# Computed net spin moment per atom and band gap of crystals that contain oxygen

Below are 15 crystals that contain oxygen. Their net spin moment per atom and band gap come from calculations with HSE06, run in VASP 6.6.1. The crystal structures were relaxed beforehand with r2SCAN, a different method from the one used for these values. One column needs no calculation at all. The mean atomic mass comes straight from the chemical formula.

```
crystal             net moment per atom (μB)  band gap (eV)  mean atomic mass (u)
Cr2O3 (R-3c)                           0.000          4.483                 30.40
ZnCr4CoO8 (F-43m)                      1.071          4.188                 32.88
CrBO3 (R-3c)                           0.600          4.104                 22.16
FeBO3 (R-3c)                           0.000          3.548                 22.93
CaFeClO2 (C2/m)                        1.000          2.826                 32.67
Sr3Ru2O7 (I4/mmm)                      0.333          0.000                 48.08
CoWPb2O6 (Fm-3m)                       0.300          0.000                 75.32
Sr2TiRuO6 (P4/mmm)                     0.200          0.000                 42.02
Sr2CrSnO6 (Fm-3m)                      0.200          0.000                 44.19
BaCaRu2O6 (I-42m)                      0.400          0.000                 47.55
TiAlO3 (R3c)                           0.200          0.000                 24.57
Y3CoO6 (P-62m)                         0.320          0.000                 42.16
Sr2RuSnO6 (P4/mmm)                     0.200          0.000                 49.10
KLaRu2O6 (Imm2)                        0.001          0.000                 47.61
Sr2NbRuO6 (P4/mmm)                     0.112          0.000                 46.52
```

Of the crystals in the table, 3 contain cobalt. These have a mean net spin moment per atom of 0.564 μB. The other crystals have a mean of 0.271 μB. Knowing the band gap of a crystal here tells us little about its net spin moment per atom. The two are not clearly related.